A table of crystals with the cubic perovskite structure with their lattice parameter a and density

The table covers 10 crystals with the cubic perovskite structure. Its columns give the lattice parameter a and density, computed with SevenNet-l3i5 in SevenNet.

| crystal | a (Å) | density (g/cm³) |
|---|---|---|
| AlCoO3 | 3.6244 | 4.7 |
| LiNbO3 | 3.9873 | 3.9 |
| TaAgO3 | 3.9990 | 8.7 |
| RuBiO3 | 4.0000 | 9.3 |
| NaNbO3 | 4.0091 | 4.2 |
| KNbO3 | 4.0567 | 4.5 |
| LaNbO3 | 4.0933 | 6.8 |
| RbNbO3 | 4.0976 | 5.5 |
| KAgF3 | 4.3971 | 4.0 |
| KHgF3 | 4.5929 | 5.1 |

The lattice parameter a ranges from 3.6244 Å for AlCoO3 to 4.5929 Å for KHgF3. The lattice parameter a says little about the density here. The two do not follow each other in any clear way.

Compare LiNbO3 and RuBiO3. The lattice parameter a is nearly equal, 3.9873 Å against 4.0000 Å, but the density is not: 3.9 g/cm³ for LiNbO3, 9.3 g/cm³ for RuBiO3. Take the averages. The 3 crystals that contain potassium come to 4.3489 Å in lattice parameter a, and the rest to 3.9730 Å. Look at this series, where one element moves down a group: LiNbO3 3.9873 Å, NaNbO3 4.0091 Å, KNbO3 4.0567 Å, RbNbO3 4.0976 Å. The lattice parameter a rises at every step.